Using UPET and PET-OMat-S, the volume per atom and density were calculated for 13 crystals that contain cadmium. The results are tabulated below. These results do not indicate whether every crystal listed can be made. Some of them exist only on paper.

| crystal | structure | volume per atom (Å³) | density (g/cm³) |
|---|---|---|---|
| Cd2Hg2SeS3 | Pmm2 | 27.49 | 6.1 |
| Ti4AlCdC2 | P-6m2 | 14.59 | 5.0 |
| Cd4Co3 | C2/m | 17.12 | 8.7 |
| CdPb2Te2Se | P-3m1 | 31.31 | 7.6 |
| BaCdSbF | P4/nmm | 26.78 | 6.1 |
| MgCdHg2Te3S | Pm | 33.33 | 5.9 |
| Cd3Te2Se | P-3m1 | 27.10 | 6.9 |
| Zn3CdTeS3 | R3m | 23.94 | 4.6 |
| Sr2Cd5Pt5 | P-6m2 | 21.82 | 10.9 |
| Zn6Cd2Te2SeS5 | Cmm2 | 24.29 | 4.8 |
| CsNaCd8Bi6 | Pmmm | 33.67 | 7.1 |
| CdTe | P6_3/mmc | 34.67 | 5.7 |
| Li2CdPb | Heusler | 20.18 | 6.9 |

The densities and volumes per atom listed here do not follow each other in any evident way. For any crystal, the density follows from two quantities: the mean atomic mass, in u, and the volume per atom, in Å³. Their ratio, multiplied by 1.6605, is the density in g/cm³. The 6 crystals that contain tellurium have a mean volume per atom of 29.11 Å³, compared with 23.09 Å³ for the others. The volumes per atom range from 14.59 Å³ for Ti4AlCdC2 to 34.67 Å³ for CdTe.